Here are 14 point defects in crystals that contain sulfur with their distance to the site's neighbours, change in volume per atom and density of states near the Fermi level. The values were calculated with r2SCAN+D3(BJ), using VASP.

| crystal | crystal structure | defect | mean distance to neighbours (Å) | change in volume (%) | DOS within 0.4 eV of the Fermi level (states/eV per atom) |
|---|---|---|---|---|---|
| HfNbS4 | P-3m1 | 25% Bi | 3.019 | 9.3 | 0.393 |
| SnTeS | P3m1 | 25% Ga | 2.888 | -1.0 | 0.316 |
| TaWSeS3 | P3m1 | 5.56% Sb | 2.887 | 1.8 | 0.336 |
| HfTaTe2S2 | P3m1 | 12.5% Br | 2.859 | 0.5 | 0.391 |
| Pt3Se5S | R3 | 20% Bi | 2.725 | 1.6 | 0.273 |
| ZrPtSe2S2 | P3m1 | As-doped, cell of 24 atoms | 2.668 | -2.5 | 0.177 |
| Pt2Se3S | Pm | 25% Sb | 2.661 | 6.0 | 0.347 |
| TaMo3S8 | P-6m2 | Br-doped, cell of 36 atoms | 2.623 | 0.3 | 0.306 |
| HfTeS | P3m1 | As-doped, cell of 27 atoms | 2.598 | 0.0 | 0.121 |
| HfTi4Se5S5 | P3m1 | 20% As | 2.595 | -0.7 | 0.284 |
| Sn4TeS7 | P3m1 | 6.25% Al | 2.475 | -2.4 | 0.199 |
| TaS2 | R3m | 25% Nb | 2.472 | -0.2 | 0.517 |
| ReWMo2S8 | Pmm2 | 12.5% P | 2.413 | -3.0 | 0.367 |
| VS2 | CdI2 type | P-doped, cell of 27 atoms | 2.359 | -0.9 | 0.601 |

In this table the density of states near the Fermi level and the change in volume per atom show no clear relation to each other. Of the crystals in the table, P-doped VS2 has the highest density of states near the Fermi level (0.601 states/eV per atom) and As-doped HfTeS the lowest density of states near the Fermi level (0.121 states/eV per atom).